**Table of volume per atom and density for crystals that contain silicon**

For 6 crystals that contain silicon I ran PBEsol calculations in VASP to get the volume per atom and density. The values are in the table. The mean atomic mass is not a result of the calculations. It follows from the formula.

| crystal | structure | volume per atom (Å³) | mean atomic mass (u) | density (g/cm³) |
|---|---|---|---|---|
| PtSi | Pnma | 14.892 | 112 | 12.442 |
| Ba2Si | antifluorite | 40.658 | 101 | 4.121 |
| CoPtSiGe | Pmn2_1 | 13.828 | 89 | 10.649 |
| Co2Pt2Si3Ge | Pm | 13.499 | 83 | 10.224 |
| ZrTi3Si8 | C222 | 14.454 | 38 | 4.399 |
| Zn3SiGe2N6 | C2/m | 9.201 | 38 | 6.821 |

The volume per atom of Ba2Si, 40.658 Å³, is the largest volume per atom here, while that of Zn3SiGe2N6, 9.201 Å³, is the smallest volume per atom. As a rough rule, a larger volume per atom comes with a higher mean atomic mass in these crystals. I note ZrTi3Si8 as an exception. Against Co2Pt2Si3Ge, it has the larger volume per atom (14.454 Å³ against 13.499 Å³), while its mean atomic mass is lower (38 u against 83 u). I split the table: the 3 crystals that contain germanium average 12.176 Å³ in volume per atom, the remaining ones 23.335 Å³.